So far I have finished 13 crystals with the Heusler structure. The table shows their density of states near the Fermi level, density and lattice parameter a, all calculated with AM05 in SIESTA.

| crystal | DOS within 0.2 eV of the Fermi level (states/eV per atom) | density (g/cm³) | a (Å) |
|---|---|---|---|
| Co2CuSn | 0.89 | 9.85 | 5.8721 |
| CuPd2Sn | 0.38 | 10.83 | 6.2338 |
| HfRu2Sn | 0.12 | 12.78 | 6.3783 |
| HfInCu2 | 0.32 | 11.12 | 6.3087 |
| Ti2NiMo | 0.52 | 7.41 | 6.0771 |
| NbAlRu2 | 0.08 | 9.30 | 6.1267 |
| Ti2AlMo | 0.70 | 5.83 | 6.2933 |
| Al2NiRh | 0.60 | 7.09 | 5.8671 |
| ZnCu2Ge | 0.31 | 8.31 | 5.9611 |
| YInAu2 | 0.40 | 12.20 | 6.8772 |
| LiGa2Pt | 0.22 | 9.96 | 6.1062 |
| YCdAu2 | 0.52 | 12.39 | 6.8338 |
| ZrInCu2 | 0.33 | 8.67 | 6.3434 |

Of the crystals in the table, HfRu2Sn has the highest density (12.78 g/cm³) and Ti2AlMo the lowest density (5.83 g/cm³). I see a general tendency for a larger lattice parameter a to go with a higher density. The trend does not hold for Ti2AlMo and Co2CuSn. Although the lattice parameter a of Ti2AlMo is larger (6.2933 Å compared with 5.8721 Å), its density of 5.83 g/cm³ is lower than the 9.85 g/cm³ of Co2CuSn. Although HfRu2Sn (6.3783 Å) and ZrInCu2 (6.3434 Å) are nearly equal in lattice parameter a, they differ clearly in density, with 12.78 g/cm³ and 8.67 g/cm³ respectively.